This page collects calculated outward shift of the neighbours and defect formation energy for 9 arsenic vacancies in crystals that contain phosphorus. The calculations used PBEsol as implemented in VASP.

```
crystal      crystal structure                                                defect  mean outward shift of neighbours (Å)  defect formation energy (eV)
Al3As2P                  I-4m2                          As vacancy, cell of 53 atoms                                -0.245                           3.8
Al4SbAs2P                  I-4            As vacancy (site 1 of 2), cell of 31 atoms                                -0.137                           3.6
Ga3In3As5P                Pmm2            As vacancy (site 2 of 3), cell of 23 atoms                                -0.136                           2.5
Ga3In2As4P                 R3m            As vacancy (site 4 of 4), cell of 29 atoms                                -0.228                           2.9
In4As3P                    R3m            As vacancy (site 3 of 3), cell of 31 atoms                                -0.199                           2.3
Al4In2As3P3                 Cm  As vacancy (next to 3 Al and 1 In), cell of 35 atoms                                -0.239                           3.5
In4Sb2AsP                  R3m                          As vacancy, cell of 31 atoms                                -0.349                           1.9
Ga3AsP2                  P-4m2                          As vacancy, cell of 23 atoms                                -0.207                           2.9
AlGa5As3P3                Pmm2            As vacancy (site 3 of 3), cell of 23 atoms                                -0.175                           2.8
```

No clear trend connects the outward shift of the neighbours with the defect formation energy here. The 4 crystals that contain aluminium have a mean defect formation energy of 3.4 eV, the others one of 2.5 eV. Similar outward shifts of the neighbours do not imply similar defect formation energies: the As vacancy in Al4SbAs2P and the As vacancy in Ga3In3As5P have outward shifts of the neighbours of -0.137 Å and -0.136 Å but defect formation energies of 3.6 eV and 2.5 eV.